The distance to the site's neighbours, substitution energy and change in volume per atom of 10 aluminium-doped crystals were computed with VASP, using rev-vdW-DF2, and are shown in the following table.

```
crystal	crystal structure	defect	mean distance to neighbours (Å)	substitution energy (eV)	change in volume (%)
GeSe2	CdI2 type	Al-doped, cell of 27 atoms	2.5682	-1.3	-0.6
PtSnSe4	P-3m1	Al-doped, cell of 24 atoms	2.6067	-1.2	-3.4
HfSnS4	P-3m1	Al-doped, cell of 24 atoms	2.4646	3.2	-2.8
TaWS4	P-6m2	Al-doped, cell of 24 atoms	2.4411	2.6	1.5
HfTaSnSe6	P3m1	Al-doped, cell of 36 atoms	2.5738	-1.1	-1.7
SnSeS	P3m1	Al-doped, cell of 24 atoms	2.5009	-0.8	-4.3
GeSiC2	P-6m2	Al-doped, cell of 36 atoms	1.9046	0.2	-0.7
GeSb2Te2Se2	R3m	Al-doped, cell of 28 atoms	2.8538	-0.3	-0.8
CdH2O2	P-3m1	Al-doped, +1% biaxial strain in the (0001) plane, cell of 30 atoms	1.9686	-3.1	0.4
Zn3In2S6	P3m1	Al-doped, cell of 33 atoms	2.2979	0.4	0.9
```

- No crystal in the table exceeds the substitution energy of Al-doped HfSnS4, which is 3.2 eV, and none falls below that of Al-doped CdH2O2, which is −3.1 eV.
- We see no clear connection between the distance to the site's neighbours and the substitution energy of these crystals.
- If we separate the 4 crystals that contain sulfur from the rest, their mean substitution energy is 1.4 eV, against −1.1 eV for the rest.
- Two crystals of nearly equal distance to the site's neighbours, Al-doped HfSnS4 at 2.4646 Å and Al-doped SnSeS at 2.5009 Å, have a clearly different substitution energy, namely 3.2 eV and −0.8 eV.

The defect energies refer to neutral defects, with atoms exchanged with the pure elements.